### Maximum gap near the Fermi level, distance to the site's neighbours and substitution energy of point defects in crystals that contain aluminium

The maximum gap near the Fermi level, distance to the site's neighbours and substitution energy of 8 point defects in crystals that contain aluminium were calculated with PBE. The program was VASP. The results are in the table.

| crystal | crystal structure | defect | max. gap near the Fermi level (eV) | mean distance to neighbours (Å) | substitution energy (eV) |
|---|---|---|---|---|---|
| GaAlN2 | Cm | C-doped, cell of 36 atoms | 2.4 | 1.970 | 4.1 |
| Al2AsP | R3m | Sn-doped, +1.2% biaxial strain in the (0001) plane, cell of 28 atoms | 0.9 | 2.620 | 2.7 |
| AlAuO2 | P6_3/mmc | Zn-doped, cell of 32 atoms | 0.8 | 2.070 | 4.5 |
| LaAlO3 | I4/mcm | Sn-doped, cell of 40 atoms | 3.5 | 2.035 | 7.1 |
| AlN | rock salt | Ga-doped, cell of 54 atoms | 4.1 | 2.077 | 2.8 |
| AlInCu2O4 | C2/m | Zn-doped, cell of 32 atoms | 1.0 | 2.181 | 4.0 |
| Al4AsP3 | P-4m2 | Ge-doped, +1.5% biaxial strain in the (001) plane, cell of 32 atoms | 1.1 | 2.496 | 2.2 |
| Al3InAs4 | P-43m | Ge-doped, cell of 32 atoms | 0.7 | 2.580 | 1.7 |

Crystals with a higher substitution energy mostly have a smaller distance to the site's neighbours. The trend fails for Sn-doped Al2AsP and Ge-doped Al4AsP3. Their substitution energy values are 2.7 eV and 2.2 eV. Their distance to the site's neighbours values are 2.620 Å and 2.496 Å. The distance to the site's neighbours of Sn-doped Al2AsP is larger, although its substitution energy is higher. Of all the crystals, Sn-doped Al2AsP has the largest distance to the site's neighbours. It is 2.620 Å. At the other end stands C-doped GaAlN2, with 1.970 Å. Now group the crystals. Those that contain arsenic number 3. Their distance to the site's neighbours averages 2.565 Å, against 2.067 Å for the others. We treat neutral defects only. Atoms are exchanged with the pure elements, and the energies are given on that basis.